### Table of band gap and formation energy for crystals that contain oxygen

For 13 crystals that contain oxygen I calculated the band gap and formation energy with PBE in GPAW. The results are in the table that follows. The column with the mean atomic mass comes from the formula alone.

| crystal | structure | mean atomic mass (u) | band gap (eV) | formation energy (eV/atom) |
|---|---|---|---|---|
| Tl6SbAsO6 | Cm | 108 | 1.266 | −0.8087 |
| Ta2NbPO10 | Pm | 46 | 1.813 | −2.3873 |
| PbGeO3 | R3c | 66 | 0.000 | −1.2746 |
| TiNbSn2O6 | P4/mmm | 47 | 0.000 | −2.0507 |
| La3TiAl2O9 | P-3m1 | 44 | 0.000 | −3.1842 |
| TiFe2BiO6 | R3 | 46 | 0.000 | −1.6350 |
| Sr2CuO4 | I4/mmm | 43 | 0.000 | −1.7498 |
| HfTiGe2O8 | C222 | 42 | 2.921 | −2.3569 |
| CaPb2TeO6 | Fm-3m | 68 | 2.455 | −1.5085 |
| HfTiPb2O6 | I4/m | 74 | 2.209 | −2.3680 |
| LaCuSbO | P4/nmm | 85 | 0.000 | −1.6695 |
| MgHfIn2O6 | P-6m2 | 53 | 0.367 | −2.1181 |
| LaYCr2O6 | P4/mmm | 43 | 0.311 | −2.5950 |

Within this table, the formation energy does not follow the band gap in either direction. Mean band gap: 1.832 eV for the 3 crystals that contain hafnium, 0.585 eV for the others.